Calculated band gap, density, mean nearest-neighbour distance and effective electron mass of crystals that contain selenium

For 6 crystals that contain selenium, the band gap, density, mean nearest-neighbour distance and effective electron mass were calculated with PBEsol in GPAW and are given below.

```
crystal        structure  band gap (eV)  density (g/cm³)  mean nearest-neighbour distance (Å)  electron mass (mₑ)
SiSe2              I-42d           2.24              4.1                                 2.29                0.49
Li2AlGaSe4            Pc           2.35              3.8                                 2.44                0.27
Ba4Y2ScSbSe10         Cm           0.89              5.4                                 2.84                0.45
NaYSe2              R-3m           1.72              4.5                                 2.88                0.48
MgGeSeS              R3m           0.83              4.3                                 2.67                0.27
LiGaSe2            P-3m1           0.60              5.2                                 2.63                0.30
```

Crystals with a larger band gap tend to have a lower density. Compare Ba4Y2ScSbSe10 and MgGeSeS: band gap 0.89 eV and 0.83 eV, density 5.4 g/cm³ and 4.3 g/cm³. Despite the larger band gap, Ba4Y2ScSbSe10 has the higher density. The largest band gap belongs to Li2AlGaSe4 and the smallest band gap to LiGaSe2.